## Calculated effective electron mass, elastic constant C13 and transverse speed of sound of crystals of space group I-4m2

The table below lists the effective electron mass, elastic constant C13 and transverse speed of sound of 9 crystals of space group I-4m2, all calculated with PBEsol in Quantum ESPRESSO 7.5.

| crystal | electron mass (mₑ) | C13 (GPa) | transverse speed of sound (km/s) |
|---|---|---|---|
| ZnCd2Te3 | 0.062 | 38.37 | 1.680 |
| AlGa2SbP2 | 0.103 | 53.36 | 3.109 |
| Al2Ga2InP5 | 0.289 | 61.44 | 3.517 |
| YSc2InN4 | 0.280 | 113.58 | 4.631 |
| ZrGeO4 | 0.602 | 137.16 | 3.294 |
| ScGa2N3 | 0.245 | 138.64 | 3.521 |
| ZrSi2SnO8 | 0.442 | 146.79 | 4.343 |
| ZrHfSiGeO8 | 1.414 | 148.43 | 3.957 |
| AlB2N3 | 0.427 | 173.21 | 8.023 |

Among these crystals, the largest effective electron mass belongs to ZrHfSiGeO8 (1.414 mₑ) and the smallest effective electron mass to ZnCd2Te3 (0.062 mₑ). On the whole, a higher elastic constant C13 goes with a larger effective electron mass in this table. Compared with Al2Ga2InP5, ScGa2N3 has the higher elastic constant C13 (138.64 GPa against 61.44 GPa). Even so, its effective electron mass is smaller: 0.245 mₑ against 0.289 mₑ. A mean effective electron mass of 0.819 mₑ is found for the 3 crystals that contain zirconium, compared with 0.234 mₑ for the others. ZrSi2SnO8 and ZrHfSiGeO8 have nearly the same elastic constant C13, 146.79 GPa and 148.43 GPa, but clearly different effective electron mass, 0.442 mₑ and 1.414 mₑ.

It should be kept in mind that such calculations say nothing about whether every one of these crystals can be made. Some exist only on paper.